# Calculated values of shear modulus, longitudinal speed of sound, Debye temperature and volume per atom for crystals of three elements

For 10 crystals of three elements, the shear modulus, longitudinal speed of sound, Debye temperature and volume per atom were calculated with PET-OMat-S using UPET, and the results are given in the table.

| crystal | shear modulus (GPa) | longitudinal speed of sound (km/s) | elastic Debye temperature (K) | volume per atom (Å³) |
|---|---|---|---|---|
| ZrHf3N4 (Cmmm) | 134.6 | 6.0 | 487.14 | 11.8 |
| Co3SiGe (P3m1) | 59.3 | 5.9 | 408.71 | 12.4 |
| TaCrP2 (Imm2) | 75.4 | 5.5 | 406.83 | 14.4 |
| CoNiPt (P2/m) | 90.4 | 4.8 | 366.76 | 12.6 |
| CoPt3Si4 (Pm) | 75.4 | 5.1 | 359.75 | 14.4 |
| Ti2CoW (P4/mmm) | 60.8 | 5.2 | 344.02 | 14.6 |
| Ca2GeSn (Amm2) | 22.7 | 4.2 | 258.89 | 28.1 |
| Ga3InSb4 (P-43m) | 24.7 | 3.8 | 225.50 | 31.6 |
| Pd2RuBi3 (R-3c) | 31.7 | 3.4 | 195.97 | 22.4 |
| GaSnTe2 (P4/mmm) | 17.4 | 3.3 | 180.53 | 29.7 |

Across the table, a larger volume per atom mostly coincides with a lower Debye temperature. Counter to the trend, TaCrP2 shows a Debye temperature of 406.83 K, which is higher than the 366.76 K found for CoNiPt, even though TaCrP2 has the larger volume per atom (14.4 Å³ against 12.6 Å³).

Averaged over the 4 crystals that contain cobalt, the volume per atom is 13.5 Å³. For the other crystals, the average is 23.0 Å³. The volume per atom is largest for Ga3InSb4 (31.6 Å³) and smallest for ZrHf3N4 (11.8 Å³).